This table lists gap between filled and empty levels and maximum atomic spin moment for 10 point defects in crystals that contain oxygen. All values were calculated with PW91 in VASP. The structures used here come from an earlier relaxation with PBE.

| crystal | crystal structure | defect | gap between filled and empty levels (eV) | max. spin moment of an atom (μB) |
|---|---|---|---|---|
| Ga2CdO4 | spinel | Cd vacancy, cell of 27 atoms | 0.000 | 0.39 |
| WMoO6 | P4mm | N-doped, cell of 32 atoms | 0.000 | 0.37 |
| LaYNb2O8 | C2 | Nb vacancy (site 1 of 2), cell of 23 atoms | 0.000 | 0.81 |
| SnO2 | P4_2/nmc | F interstitial, cell of 25 atoms | 0.000 | 0.13 |
| TiZnO3 | R-3 | Bi-doped, cell of 40 atoms | 0.036 | 0.13 |
| NaLiNb2O6 | R3 | Li interstitial, cell of 41 atoms | 0.099 | 0.38 |
| CaRh2O4 | spinel | 12.5% F | 0.236 | 0.67 |
| Al4SiO8 | C2/m | 6.25% N | 0.397 | 0.45 |
| LiSiNO | Pca2_1 | N vacancy, cell of 31 atoms | 0.521 | 0.16 |
| TaNbAl2N4O2 | P1 | 25% C | 0.595 | 0.33 |

Sorting by gap between filled and empty levels gives no clear order in maximum atomic spin moment.